The table below lists the elastic constant C33, density and bulk modulus of 9 crystals of space group P4/mmm, calculated with PET-MAD-S 1.6 in UPET 0.3.1.

| crystal | C33 (GPa) | density (g/cm³) | bulk modulus (GPa) |
|---|---|---|---|
| Li5GaTeN2 | 164.7 | 3.00 | 38.28 |
| BaSrLi2Cl6 | 76.4 | 3.36 | 43.95 |
| YAlN2 | 356.1 | 4.96 | 174.99 |
| YScN2 | 346.9 | 5.11 | 161.61 |
| YGaN2 | 346.4 | 6.17 | 178.68 |
| YInN2 | 297.9 | 7.00 | 161.30 |
| IrWO6 | 568.0 | 7.29 | 223.50 |
| HgSnTeS | 138.8 | 7.36 | 50.63 |
| HfNbN2 | 527.5 | 11.08 | 241.05 |

Of all entries, Li5GaTeN2 has the lowest bulk modulus at 38.28 GPa, and HfNbN2 the highest at 241.05 GPa. Crystals with a higher bulk modulus mostly also have a higher elastic constant C33. Not every pair follows the pattern. For BaSrLi2Cl6 and Li5GaTeN2, the bulk moduli are 43.95 GPa and 38.28 GPa, so BaSrLi2Cl6 has the higher bulk modulus, yet the elastic constants C33 are 76.4 GPa and 164.7 GPa, and the elastic constant C33 of BaSrLi2Cl6 is the lower one. For YAlN2 174.99 GPa, YGaN2 178.68 GPa, YInN2 161.30 GPa, where a single element moves down its group, the bulk modulus goes up at some steps and down at others. Whether each of these crystals can actually be made is not decided by such calculations, and some exist only on paper.